The table lists the mean nearest-neighbour distance and work function of 14 films with (110) faces that contain ruthenium, all calculated with PBE in GPAW.

| crystal | crystal structure | film | mean nearest-neighbour distance (Å) | work function (eV) |
|---|---|---|---|---|
| AlCuRu(110) | – | 8 Å, Ru at the surface | 2.44 | 4.8 |
| Fe3Ru2(110) | – | 10 Å, Ru at the surface | 2.45 | 5.1 |
| Al2Fe3Ru3(110) | – | 8 Å, Ru at the surface | 2.51 | 4.7 |
| FeRu(110) | CsCl type | 6.3 Å | 2.52 | 4.8 |
| Co2RhRu(110) | P4/mmm | 5.6 Å | 2.53 | 4.8 |
| Ni2Ru5(110) | – | 9 Å, Ni at the surface | 2.54 | 4.6 |
| TaAlCoRu(110) | P4mm | 8.8 Å | 2.54 | 4.6 |
| Fe2RuOs(110) | – | 8 Å, Os at the surface | 2.56 | 4.9 |
| Al2Ru(110) | I4/mmm | 17.8 Å | 2.58 | 4.4 |
| Ta2Al3Ru5(110) | – | 11 Å, Ta at the surface | 2.59 | 4.8 |
| HfAlRu2(110) | – | 9 Å, Al at the surface | 2.64 | 4.5 |
| ScNbRu2(110) | – | 9 Å, Nb at the surface | 2.65 | 4.5 |
| Hf2NiRu(110) | Heusler | 11.4 Å | 2.72 | 4.0 |
| ScZrRu2(110) | – | 9 Å, Zr at the surface | 2.72 | 4.2 |

The work function and the mean nearest-neighbour distance tend to move in opposite directions: a larger work function usually comes with a smaller mean nearest-neighbour distance. The tendency does not hold for Fe2RuOs(110) and Al2Fe3Ru3(110). The work function of Fe2RuOs(110) is larger (4.9 eV against 4.7 eV), but its mean nearest-neighbour distance is larger (2.56 Å against 2.51 Å). The work function ranges from 4.0 eV for Hf2NiRu(110) to 5.1 eV for Fe3Ru2(110). A mean work function of 4.9 eV holds for the 4 crystals that contain iron, against 4.5 eV for the rest.